## Crystals of the Cu3Au type: longitudinal speed of sound, shear modulus and lattice parameter a

Each row of the table is one of 12 crystals of the Cu3Au type, and the columns give the longitudinal speed of sound, shear modulus and lattice parameter a. All values come from calculations with PET-OMat-S, run in UPET.

```
crystal  longitudinal speed of sound (km/s)  shear modulus (GPa)   a (Å)
Co3Ru                                  5.04                106.7  3.5855
CoCu3                                  4.97                 52.4  3.5967
Co3Pd                                  5.42                 88.0  3.6462
NiRu3                                  6.32                141.7  3.7446
ScIr3                                  4.63                106.0  3.9457
TaPd3                                  4.35                 39.0  3.9742
AgMo3                                  5.51                 82.8  3.9919
AuPd3                                  3.97                 38.0  3.9936
CoAg3                                  3.65                 25.6  4.0333
CoAu3                                  3.14                 20.5  4.0446
ZrZn3                                  4.49                 37.6  4.0710
AgAu3                                  3.00                 17.6  4.1508
```

NiRu3 has the highest longitudinal speed of sound in this set, 6.32 km/s, while AgAu3 has the lowest, 3.00 km/s. Looking at the shear modulus and the longitudinal speed of sound side by side, the two tend to rise together. Not every pair follows the trend. Co3Ru, whose shear modulus is higher than that of AgMo3 (106.7 GPa versus 82.8 GPa), has a longitudinal speed of sound of 5.04 km/s, which is lower than the 5.51 km/s found for AgMo3. The 3 crystals that contain gold have a mean longitudinal speed of sound of 3.37 km/s, and the others one of 4.93 km/s. The longitudinal speed of sound decreases step by step along CoCu3 4.97 km/s, CoAg3 3.65 km/s, CoAu3 3.14 km/s, where one element is exchanged for the one below it in the same group.